### Lattice parameter a and lattice parameter b of crystals of space group Cmmm that contain carbon

Listed are 6 crystals of space group Cmmm that contain carbon together with their lattice parameter a and lattice parameter b. The values were calculated in VASP 6.6.1 with SCAN+rVV10. The column giving the mean atomic mass follows from the formula and therefore carries no computational uncertainty.

```json
[
  {"crystal": "Ti4C3", "a (Å)": 6.110, "mean atomic mass (u)": 32.5, "b (Å)": 8.5796},
  {"crystal": "V4C3", "a (Å)": 5.755, "mean atomic mass (u)": 34.3, "b (Å)": 8.2001},
  {"crystal": "Zr3NbC4", "a (Å)": 6.563, "mean atomic mass (u)": 51.8, "b (Å)": 9.2695},
  {"crystal": "Mo4C3", "a (Å)": 6.028, "mean atomic mass (u)": 60.0, "b (Å)": 8.5488},
  {"crystal": "Zr3TaC4", "a (Å)": 6.552, "mean atomic mass (u)": 62.8, "b (Å)": 9.2541},
  {"crystal": "W4C3", "a (Å)": 6.026, "mean atomic mass (u)": 110.2, "b (Å)": 8.5996}
]
```

For most pairs of crystals in the table, the one with the larger lattice parameter b also has the larger lattice parameter a. W4C3 and Ti4C3 illustrate that the relation is not strict: W4C3 has the larger lattice parameter b of the two (8.5996 Å against 8.5796 Å), yet the smaller lattice parameter a (6.026 Å against 6.110 Å). Of all entries, the lattice parameter a is largest for Zr3NbC4 and smallest for V4C3, the values being 6.563 Å and 5.755 Å respectively.